The mean nearest-neighbour distance, band gap and formation energy of 9 crystals of space group P-3m1 that contain bismuth are listed in the table below. All values were calculated with PBE in Quantum ESPRESSO 7.5.

```
crystal,mean nearest-neighbour distance (Å),band gap (eV),formation energy (eV/atom)
YAl2BiO6,1.9632,1.969,-2.56
ScAl2BiO6,1.9553,1.986,-2.55
LaAl2BiO6,1.9794,2.260,-2.47
Cs4TaBiBr12,2.9219,1.128,-1.43
CaMg2Bi2,3.0222,0.432,-0.55
NiPdBi2,2.7603,0.000,-0.15
Bi2SbTe2S,3.0799,0.000,-0.05
Cs4TaBiH12,2.2471,0.000,0.16
VMnBi2,2.8588,0.000,0.29
```

In most cases, the formation energy is lower where the band gap is larger. One deviation is seen for LaAl2BiO6 compared with YAl2BiO6: the band gap is larger for LaAl2BiO6 (2.260 eV) than for YAl2BiO6 (1.969 eV), whereas the formation energy of LaAl2BiO6 (−2.47 eV/atom) is higher than that of YAl2BiO6 (−2.56 eV/atom). In the sequence ScAl2BiO6 1.986 eV, YAl2BiO6 1.969 eV, LaAl2BiO6 2.260 eV, only one element changes, moving down its group, yet the band gap neither increases nor decreases throughout. Averaged over the 3 crystals that contain aluminium, the band gap is 2.072 eV. For the other crystals, the average is 0.260 eV.

Compared with measurements, band gaps from PBE are usually too small.